For 6 crystals of space group R3m, the Young's modulus, bulk modulus, elastic constant C13 and Debye temperature given below were calculated with PET-OMat-S+D3(BJ) using UPET.

<table>
<tr><th>crystal</th><th>Young's modulus (GPa)</th><th>bulk modulus (GPa)</th><th>C13 (GPa)</th><th>elastic Debye temperature (K)</th></tr>
<tr><td>Al4As3P</td><td>104.17</td><td>76</td><td>40.20</td><td>409</td></tr>
<tr><td>AlGa2In2P5</td><td>99.90</td><td>75</td><td>39.95</td><td>364</td></tr>
<tr><td>ZnCdSe2</td><td>51.77</td><td>55</td><td>37.67</td><td>214</td></tr>
<tr><td>Si3Ge6Sn5</td><td>81.09</td><td>51</td><td>22.81</td><td>284</td></tr>
<tr><td>MgZnCd3Te5</td><td>33.51</td><td>40</td><td>27.82</td><td>158</td></tr>
<tr><td>Cd3HgTe3S</td><td>34.42</td><td>36</td><td>20.95</td><td>152</td></tr>
</table>

Where the elastic constant C13 is higher, the bulk modulus is usually higher too. One departure from the trend concerns MgZnCd3Te5 and Si3Ge6Sn5. The elastic constant C13 is 27.82 GPa for MgZnCd3Te5 and 22.81 GPa for Si3Ge6Sn5, while the bulk modulus is 40 GPa and 51 GPa respectively, so the bulk modulus of MgZnCd3Te5 is lower. Among the crystals listed, Al4As3P has the highest elastic constant C13, at 40.20 GPa, and Cd3HgTe3S the lowest elastic constant C13, at 20.95 GPa.